Rhenium-doped crystals, calculated distance to the site's neighbours and change in volume per atom

This table holds calculated distance to the site's neighbours and change in volume per atom of 16 rhenium-doped crystals. Method: r2SCAN, program: unnamed code.

```
crystal     crystal structure                      defect  mean distance to neighbours (Å)  change in volume (%)
LiNbO3                    R3c  Re-doped, cell of 70 atoms                             2.09                −0.323
GaN                  wurtzite  Re-doped, cell of 36 atoms                             2.03                 1.238
InN                  wurtzite  Re-doped, cell of 48 atoms                             1.93                 0.345
CoPtO2                   R-3m  Re-doped, cell of 28 atoms                             1.99                 0.209
SiC               zinc blende  Re-doped, cell of 54 atoms                             1.99                 1.095
Ta3N5                    Cmcm  Re-doped, cell of 48 atoms                             2.07                −0.265
Ni                        fcc  Re-doped, cell of 27 atoms                             2.47                 1.483
Cu2ZnSnSe4                I-4  Re-doped, cell of 40 atoms                             2.39                −1.284
Ag                        fcc  Re-doped, cell of 27 atoms                             2.88                −0.268
AlAs              zinc blende  Re-doped, cell of 54 atoms                             2.42                 0.034
Mn3Al10              P6_3/mmc  Re-doped, cell of 26 atoms                             2.65                 1.727
InCuSe2                 I-42d  Re-doped, cell of 32 atoms                             2.41                −1.693
CdAs2                  I4_122  Re-doped, cell of 24 atoms                             2.46                −2.945
In2S3                    R-3c  Re-doped, cell of 30 atoms                             2.41                −1.670
CdS               zinc blende  Re-doped, cell of 32 atoms                             2.29                −0.708
MnAl12                   Im-3  Re-doped, cell of 52 atoms                             2.69                 0.724
```

The distance to the site's neighbours does not follow the change in volume per atom in any clear way here. The change in volume per atom barely separates Re-doped Ta3N5 from Re-doped Ag (−0.265 %, −0.268 %). The distance to the site's neighbours does: 2.07 Å for Re-doped Ta3N5, 2.88 Å for Re-doped Ag.